The table lists Debye temperature, volume per atom, bulk modulus and maximum zone-centre phonon frequency without LO shift for 10 crystals that contain titanium. We compute every value with SevenNet-0, running SevenNet 0.13.0.

```
crystal,structure,elastic Debye temperature (K),volume per atom (Å³),bulk modulus (GPa),"max. phonon at Γ, no LO shift (cm⁻¹)"
Ti3TaC4,Pm-3m,665.8,10.48,271.22,640.03
HfTi3CN3,P4mm,661.2,10.38,280.95,604.09
Ca2TiMnO6,Fm-3m,658.6,11.30,148.21,806.89
Hf6TiC7,R-3m,510.8,12.25,250.84,675.00
Ti2MnCdO6,R3,443.1,11.73,147.64,645.45
Zr2HfTiSi8,Cm,411.0,16.17,132.88,395.56
TiNbCo4,F-43m,370.7,12.53,195.74,357.69
CaTi2PbO6,Pmm2,363.3,13.73,66.06,768.49
HfTiC2,R3m,290.2,14.64,166.86,609.66
TiZnCu2Se4,I-42m,201.4,22.73,56.04,289.76
```

If we compare any two crystals, the one with the larger volume per atom most often has the lower bulk modulus. One exception shows up with Hf6TiC7 and Ca2TiMnO6: Hf6TiC7 has the larger volume per atom (12.25 Å³ against 11.30 Å³), and still its bulk modulus is higher, 250.84 GPa against 148.21 GPa. We also see it for TiNbCo4 compared with Ti2MnCdO6: TiNbCo4 has the larger volume per atom, 12.53 Å³ to 11.73 Å³, while its bulk modulus of 195.74 GPa is higher than the 147.64 GPa we get for Ti2MnCdO6. HfTi3CN3 has the highest bulk modulus in the table, 280.95 GPa, and TiZnCu2Se4 has the lowest, 56.04 GPa. Averaging the bulk modulus over the 4 crystals that contain carbon gives 242.47 GPa. Over the remaining crystals it gives 124.43 GPa.